# Outward shift of the neighbours, maximum shift of a host atom and defect formation energy of point defects in crystals that contain mercury

Calculated values of the outward shift of the neighbours, maximum shift of a host atom and defect formation energy for 9 point defects in crystals that contain mercury are collected in the table. The calculations used PET-OMAD-S in UPET 0.3.1.

| crystal | crystal structure | defect | mean outward shift of neighbours (Å) | max. shift of a host atom (Å) | defect formation energy (eV) |
|---|---|---|---|---|---|
| Hg3Te2Se | P3m1 | Te vacancy (site 1 of 2), cell of 23 atoms | −0.5 | 1.13 | 1.595 |
| ZnHg2Te3 | Cm | Hg vacancy (site 4 of 4), cell of 23 atoms | −0.3 | 0.35 | 1.475 |
| Cd7HgTe2Se6 | Amm2 | Se vacancy (site 4 of 4), cell of 31 atoms | −0.3 | 0.73 | 2.595 |
| Cd3HgSe4 | P-43m | Cd vacancy, cell of 31 atoms | −0.3 | 0.26 | 3.019 |
| Zn2HgTe2Se | I-4m2 | Zn vacancy, cell of 29 atoms | −0.2 | 0.32 | 1.969 |
| LaHg2 | P6/mmm | Hg vacancy, cell of 35 atoms | −0.1 | 0.20 | 1.000 |
| CdHg3Te3Se | Pmm2 | Hg-on-Cd antisite, cell of 32 atoms | 0.0 | 0.01 | 0.484 |
| HgCdTe2 | P-4m2 | Hg-on-Cd antisite, cell of 32 atoms | 0.0 | 0.01 | 0.487 |
| Zn7HgTe2S6 | P3m1 | Te-on-S antisite (site 2 of 6), cell of 48 atoms | 0.2 | 0.22 | 0.639 |

In most cases, a crystal with a larger outward shift of the neighbours has a lower defect formation energy. Compare the Se vacancy in Cd7HgTe2Se6 with the Te vacancy in Hg3Te2Se. The outward shift of the neighbours of the Se vacancy in Cd7HgTe2Se6 is larger (−0.3 Å against −0.5 Å), while its defect formation energy is higher (2.595 eV against 1.595 eV). Another case to look at is the Zn vacancy in Zn2HgTe2Se compared with the Hg vacancy in ZnHg2Te3. Although the Zn vacancy in Zn2HgTe2Se has the larger outward shift of the neighbours of the two, at −0.2 Å against −0.3 Å, its defect formation energy is higher: 1.969 eV for the Zn vacancy in Zn2HgTe2Se, 1.475 eV for the Hg vacancy in ZnHg2Te3. At the top of the range of defect formation energy is the Cd vacancy in Cd3HgSe4 with 3.019 eV. At the bottom is the Hg-on-Cd antisite in CdHg3Te3Se with 0.484 eV. For the 5 crystals that contain selenium, the defect formation energy averages 1.932 eV. The other crystals average 0.900 eV. Each defect is neutral, and its energy is counted for atoms exchanged with the pure elements.